Below, 12 crystals of space group P2_1/m are listed together with their formation energy, Fermi velocity, volume per atom and density of states near the Fermi level. All values were computed in VASP with PBEsol.

```
crystal,formation energy (eV/atom),mean Fermi velocity (×10⁵ m/s),volume per atom (Å³),DOS within 0.2 eV of the Fermi level (states/eV per atom)
HfNb,0.0590,3.00,19.334,1.34
TiPd,-0.5678,2.98,15.086,1.07
AgMo,0.3846,4.93,15.989,0.53
NbV,0.0676,3.18,15.290,1.56
TiPt,-0.9530,3.52,15.118,0.87
TaNb,-0.0053,4.31,17.565,1.34
CsRb,-0.0074,4.68,96.480,1.03
PbBi,0.0211,8.69,31.204,0.51
TiMo,-0.0994,3.30,15.498,1.14
NbMo,-0.0886,6.56,16.279,0.62
ZrNb,0.0685,3.18,19.600,1.45
WMo,-0.0065,7.39,15.541,0.52
```

A higher density of states near the Fermi level is, for most entries, accompanied by a lower Fermi velocity. The trend does not hold for NbV and TiPd. Although the density of states near the Fermi level of NbV, 1.56 states/eV per atom, is higher than that of TiPd, 1.07 states/eV per atom, the Fermi velocity of NbV (3.18 ×10⁵ m/s) is higher than that of TiPd (2.98 ×10⁵ m/s).